The table below gives the minimum direct gap, density and formation energy for 10 crystals that contain oxygen, all of them calculated with revPBE in GPAW 26.7.0.

```
crystal           structure  minimum direct gap (eV)  density (g/cm³)  formation energy (eV/atom)
KNbO3                   R3m                      3.7            4.330                     −2.3867
ScAlCu2O4             P-3m1                      2.2            4.565                     −2.0014
YAlO3                  R-3c                      5.1            5.138                     −3.0824
ZrO2                 rutile                      3.6            5.183                     −3.2534
AlInCu2O4             P-3m1                      1.2            5.530                     −1.3471
LiTaO3                 C2/c                      4.2            6.093                     −2.5229
SnO2                 rutile                      0.7            6.564                     −1.4768
GaInO3                  R3c                      1.4            6.579                     −1.4978
PbTiO3     cubic perovskite                      1.7            7.902                     −2.0982
HfO2                 rutile                      3.9            8.903                     −3.2819
```

I see no systematic connection between the minimum direct gap and the density in these data. I find a mean density of 5.078 g/cm³ for the 3 crystals that contain aluminium, and of 6.508 g/cm³ for the rest. The calculated density is lowest for KNbO3, with 4.330 g/cm³, and highest for HfO2, with 8.903 g/cm³.